# Distance to the site's neighbours and change in volume per atom of point defects in crystals that contain silicon

Calculations with PW91 in VASP give the distance to the site's neighbours and change in volume per atom of the 8 point defects in crystals that contain silicon listed here.

| crystal | crystal structure | defect | mean distance to neighbours (Å) | change in volume (%) |
|---|---|---|---|---|
| Si4Ge7Sn | Cm | 25% P | 2.4391 | 0.2 |
| V3Si | Pm-3n | 12.5% Zn | 2.6911 | 0.6 |
| SiGe | R3m | 25% P, +0.5% biaxial strain in the (0001) plane | 2.3920 | 0.4 |
| SrAlSi | P-6m2 | Bi-doped, cell of 24 atoms | 2.7250 | 2.8 |
| Si3N4 | I-43d | Se-doped, cell of 28 atoms | 2.2522 | 6.2 |
| SrPtSi | P2_13 | 25% Ca | 3.6433 | -1.8 |
| SiGe5Sn2 | P3m1 | Sb-doped, cell of 32 atoms | 2.6821 | 0.5 |
| Si7Ge | P-43m | P-doped, cell of 32 atoms | 2.3528 | -1.2 |

The largest change in volume per atom in the table belongs to Se-doped Si3N4 (6.2 %), the smallest to SrPtSi with 25% Ca (-1.8 %). There is no obvious connection here between the distance to the site's neighbours and the change in volume per atom.